### Calculated Fermi velocity and density of states near the Fermi level of elemental crystals

The table below lists the calculated Fermi velocity and density of states near the Fermi level of 14 elemental crystals. All values were obtained with WC in GPAW. Before these calculations, all structures were relaxed with PBE.

| crystal | structure | mean Fermi velocity (×10⁵ m/s) | DOS within 0.2 eV of the Fermi level (states/eV per atom) |
|---|---|---|---|
| Ni | hcp | 1.936 | 2.1 |
| Ti | hcp | 2.695 | 1.1 |
| Ti | bcc | 2.963 | 2.3 |
| Co | bcc | 3.154 | 1.5 |
| Ru | bcc | 3.593 | 2.0 |
| Co | fcc | 3.677 | 1.2 |
| Fe | bcc | 4.025 | 1.0 |
| Nb | hcp | 4.674 | 1.4 |
| Nb | fcc | 4.861 | 1.6 |
| Nb | bcc | 5.504 | 1.5 |
| Mo | bcc | 7.705 | 0.6 |
| Cu | fcc | 10.865 | 0.3 |
| Sn | I4_1/amd | 12.350 | 0.5 |
| Ag | bcc | 13.693 | 0.3 |

Among these crystals, Ag has the highest Fermi velocity (13.693 ×10⁵ m/s), while Ni has the lowest (1.936 ×10⁵ m/s). There is a general tendency for the density of states near the Fermi level to be lower in crystals whose Fermi velocity is higher. Not every pair follows the rule. For Nb (fcc) the Fermi velocity is 4.861 ×10⁵ m/s and for Ti (hcp) it is 2.695 ×10⁵ m/s, yet the density of states near the Fermi level of Nb (fcc) (1.6 states/eV per atom) is higher than that of Ti (hcp) (1.1 states/eV per atom).